This table contains 14 crystals of three elements with their minimum optical phonon frequency, density of states near the Fermi level and elastic constant C44, calculated with PBEsol in VASP.

```
crystal	min. optical phonon at Γ (cm⁻¹)	DOS within 0.2 eV of the Fermi level (states/eV per atom)	C44 (GPa)
TiNb3N4 (Pm-3m)	-189.6	0.5	111.81
SrCd2Sb2 (P-3m1)	42.4	0.0	11.65
LuIn2Ge (P4/mmm)	51.4	0.4	33.13
Y3Mg2In (P-3m1)	73.9	1.0	25.67
InCu3O2 (R-3m)	74.5	0.1	4.44
Al3NiCu (P-3m1)	97.5	0.2	86.93
CoAuSn2 (P-3m1)	100.3	0.6	61.38
ScNi2Sn (Heusler)	105.8	0.6	80.80
TiRu6W (P4/mmm)	115.4	1.2	183.54
Ti2GaC (R-3m)	132.5	0.3	87.03
YSc2N3 (P-3m1)	152.2	0.0	147.79
LiRuP (P-62m)	168.7	0.3	87.86
TaV3C4 (Pm-3m)	192.0	0.5	192.02
MnCo2Ge (Heusler)	224.1	0.3	143.74
```

Minimum optical phonon frequency: maximum 224.1 cm⁻¹ for MnCo2Ge, minimum -189.6 cm⁻¹ for TiNb3N4. The data show a general tendency for minimum optical phonon frequency to increase as elastic constant C44 increases. The tendency does not hold for TiNb3N4 compared with CoAuSn2. Although TiNb3N4 has the higher elastic constant C44 (111.81 GPa, against 61.38 GPa for CoAuSn2), its minimum optical phonon frequency of -189.6 cm⁻¹ is lower than the 100.3 cm⁻¹ of CoAuSn2. Mean minimum optical phonon frequency: 19.4 cm⁻¹ for the 3 crystals that contain titanium, 116.6 cm⁻¹ for the rest. Where the phonon table shows a negative frequency, the frequency is imaginary, and the structure is not stable in this form.